## Calculated maximum zone-centre phonon frequency without LO shift, degree of spin polarisation near the Fermi level and mean nearest-neighbour distance for crystals that contain vanadium

The table below gives the maximum zone-centre phonon frequency without LO shift, degree of spin polarisation near the Fermi level and mean nearest-neighbour distance of 13 crystals that contain vanadium, calculated with PBE in the unnamed plane-wave code.

```
crystal          structure  max. phonon at Γ, no LO shift (cm⁻¹)  degree of spin polarisation (%)  mean nearest-neighbour distance (Å)
VNi2Sb             Heusler                                   186                            57.67                               2.6270
CaMgV2P4            P4/mmm                                   470                            72.88                               2.5680
VCo2Si             Heusler                                   308                            62.65                               2.4565
V3InN4               Pm-3m                                   643                            64.51                               2.1607
YVO3      cubic perovskite                                   678                            46.72                               2.0696
VNCl                  Cmmm                                   753                            64.43                               2.0646
TaVO4                 Cmmm                                   694                            95.05                               2.0001
VFeB2                 Amm2                                   798                             9.92                               1.9881
TiVO4                I-4m2                                   593                            95.22                               1.9266
VO2               P4_2/mnm                                   660                            96.34                               1.9222
VO2                 rutile                                   660                            96.29                               1.9222
Li2VF6               P-31m                                   571                           100.00                               1.9121
VMnB2O6                R-3                                  1160                           100.00                               1.5204
```

The 6 crystals that contain oxygen have a mean degree of spin polarisation near the Fermi level of 88.27 %. For the others the mean is 61.72 %. In most cases, going to a crystal with a higher degree of spin polarisation near the Fermi level brings a smaller mean nearest-neighbour distance. The tendency does not hold everywhere. Take CaMgV2P4 and VFeB2: CaMgV2P4 has the higher degree of spin polarisation near the Fermi level, 72.88 % against 9.92 %, but its mean nearest-neighbour distance of 2.5680 Å is larger than the 1.9881 Å of VFeB2.